Table of surface energy and density of states near the Fermi level for films with (100) faces

For 13 films with (100) faces, the surface energy and density of states near the Fermi level were calculated with PBE in CP2K. The results are listed in the table below.

```json
[
  {"crystal": "NiPb3P4(100)", "crystal structure": "I-42m", "film": "8.9 Å", "surface energy (J/m²)": 0.3, "DOS within 0.2 eV of the Fermi level (states/eV per atom)": 0.42},
  {"crystal": "LaAlNiSb(100)", "crystal structure": "Pmn2_1", "film": "4.2 Å", "surface energy (J/m²)": 0.8, "DOS within 0.2 eV of the Fermi level (states/eV per atom)": 0.82},
  {"crystal": "LiAl3(100)", "crystal structure": "I4/mmm", "film": "10.1 Å", "surface energy (J/m²)": 0.9, "DOS within 0.2 eV of the Fermi level (states/eV per atom)": 0.38},
  {"crystal": "Y3Al2(100)", "crystal structure": "P4_2/mnm", "film": "12.4 Å", "surface energy (J/m²)": 1.2, "DOS within 0.2 eV of the Fermi level (states/eV per atom)": 1.16},
  {"crystal": "PdPtSi2(100)", "crystal structure": "Pmn2_1", "film": "7.1 Å", "surface energy (J/m²)": 1.5, "DOS within 0.2 eV of the Fermi level (states/eV per atom)": 0.39},
  {"crystal": "Ti3Nb(100)", "crystal structure": "I4/mmm", "film": "4.0 Å", "surface energy (J/m²)": 1.6, "DOS within 0.2 eV of the Fermi level (states/eV per atom)": 1.49},
  {"crystal": "LaSiGe(100)", "crystal structure": "I-4m2", "film": "8.6 Å", "surface energy (J/m²)": 0.9, "DOS within 0.2 eV of the Fermi level (states/eV per atom)": 0.45},
  {"crystal": "Pd2SiGe(100)", "crystal structure": "Pmn2_1", "film": "7.0 Å", "surface energy (J/m²)": 1.2, "DOS within 0.2 eV of the Fermi level (states/eV per atom)": 0.36},
  {"crystal": "TaNbC2(100)", "crystal structure": "C2/m", "film": "11.1 Å", "surface energy (J/m²)": 3.2, "DOS within 0.2 eV of the Fermi level (states/eV per atom)": 0.35},
  {"crystal": "OsB2(100)", "crystal structure": "Pmmn", "film": "4.3 Å", "surface energy (J/m²)": 2.8, "DOS within 0.2 eV of the Fermi level (states/eV per atom)": 0.43},
  {"crystal": "CoNiSi2(100)", "crystal structure": "Pmn2_1", "film": "6.3 Å", "surface energy (J/m²)": 2.0, "DOS within 0.2 eV of the Fermi level (states/eV per atom)": 0.52},
  {"crystal": "Ta2AsP(100)", "crystal structure": "Imm2", "film": "6.8 Å", "surface energy (J/m²)": 2.4, "DOS within 0.2 eV of the Fermi level (states/eV per atom)": 0.45},
  {"crystal": "Nb2CN(100)", "crystal structure": "Imm2", "film": "7.5 Å", "surface energy (J/m²)": 2.7, "DOS within 0.2 eV of the Fermi level (states/eV per atom)": 0.71}
]
```

Sorted by surface energy, the crystals show no systematic order in density of states near the Fermi level. The surface energy is highest for TaNbC2(100) (3.2 J/m²) and lowest for NiPb3P4(100) (0.3 J/m²).